The following data cover 7 crystals that contain niobium. Their maximum zone-centre phonon frequency without LO shift, formation energy, volume per atom and minimum optical phonon frequency were calculated with MACE-MPA-0, using MACE.

```
crystal	structure	max. phonon at Γ, no LO shift (cm⁻¹)	formation energy (eV/atom)	volume per atom (Å³)	min. optical phonon at Γ (cm⁻¹)
Ti2NbN3	P-3m1	551.25	-1.53	10.0	134.9
TiNbSi2Ge2	F222	347.02	-0.47	15.3	127.0
TiNbNi2Si4	P2/m	385.21	-0.47	13.6	105.8
NbVS4	Cmmm	349.54	-0.81	19.0	43.1
NbCuSe3	C2/m	257.44	-0.39	23.5	-54.5
Zr2NbSnO8	Amm2	653.75	-2.81	11.8	-75.8
NbGaO4	P2_1/c	723.88	-2.24	10.3	-178.6
```

The volume per atom ranges from 10.0 Å³ for Ti2NbN3 to 23.5 Å³ for NbCuSe3. There is a general tendency for a larger volume per atom to be accompanied by a lower maximum zone-centre phonon frequency without LO shift. One departure from the tendency involves NbVS4 and TiNbSi2Ge2. Although NbVS4 has the larger volume per atom of the two, at 19.0 Å³ against 15.3 Å³, its maximum zone-centre phonon frequency without LO shift of 349.54 cm⁻¹ is higher than the 347.02 cm⁻¹ of TiNbSi2Ge2. A negative entry in the phonon table stands for an imaginary frequency and shows that the structure is not stable in this form.